For 8 crystals of space group Cm that contain arsenic, the volume per atom, density and lattice parameter b were calculated with rev-vdW-DF2, using CP2K. The results are given in the following table.

| crystal | volume per atom (Å³) | density (g/cm³) | b (Å) |
|---|---|---|---|
| In2B2AsN3 | 13.1 | 5.854 | 3.3627 |
| NbWAsP3 | 16.1 | 7.638 | 3.2859 |
| NbAsP | 17.3 | 6.369 | 3.3512 |
| As2SeS2 | 22.3 | 4.358 | 3.6760 |
| Ga5Sb2As3 | 26.2 | 5.175 | 4.2100 |
| SbAsTe2Se | 29.5 | 5.971 | 4.1436 |
| GaIn4Sb2As3 | 31.0 | 5.339 | 4.4456 |
| In5Sb2As3 | 32.3 | 5.365 | 4.5119 |

On the whole, the volume per atom increased with the lattice parameter b, so that crystals with a larger lattice parameter b mostly had a larger volume per atom. A comparison of In2B2AsN3 and NbWAsP3 gave a contrary result: In2B2AsN3 had a larger lattice parameter b (3.3627 Å, against 3.2859 Å for NbWAsP3), but its volume per atom was smaller (13.1 Å³, against 16.1 Å³).